Bulk modulus, maximum zone-centre phonon frequency without LO shift and elastic constant C13 for crystals of space group P-4m2

Here is what I got for 16 crystals of space group P-4m2. The table lists their bulk modulus, maximum zone-centre phonon frequency without LO shift and elastic constant C13, all calculated with PBEsol in GPAW.

```
crystal     bulk modulus (GPa)  max. phonon at Γ, no LO shift (cm⁻¹)  C13 (GPa)
ZnCdO2                  124.24                                   497     117.67
Co2IN                   106.74                                   613      80.47
BeCuS2                   94.24                                   578      79.72
ZnBeS2                   87.86                                   567      67.88
B2SbAs                  120.72                                   675      67.14
AlInP2                   77.20                                   414      60.12
AlIn5P6                  71.00                                   408      55.97
CdHgS2                   61.30                                   280      55.17
MgCdS2                   59.97                                   341      53.22
Si3Sn                    76.03                                   455      52.53
Mg3HgS4                  58.43                                   383      52.18
In3AuP2Te2               58.35                                   298      49.49
GaInAs2                  62.87                                   244      47.93
Al2SbAs                  62.04                                   356      46.65
Be4Te3Se                 64.49                                   557      43.69
Ga2SbAs                  59.42                                   240      43.54
```

The elastic constant C13 ranges from 43.54 GPa for Ga2SbAs up to 117.67 GPa for ZnCdO2. As a rough trend, the entries with a higher bulk modulus also have a higher elastic constant C13. I'd point to Be4Te3Se and MgCdS2 as one exception. The bulk modulus is 64.49 GPa for Be4Te3Se and 59.97 GPa for MgCdS2, while the elastic constant C13 is 43.69 GPa for Be4Te3Se and 53.22 GPa for MgCdS2, so the elastic constant C13 of Be4Te3Se is lower despite its higher bulk modulus. Replacing one element by the next one down its group (B2SbAs 67.14 GPa, Al2SbAs 46.65 GPa, Ga2SbAs 43.54 GPa) lowers the elastic constant C13 every time. The 3 crystals that contain cadmium have a mean elastic constant C13 of 75.35 GPa, the others one of 57.49 GPa.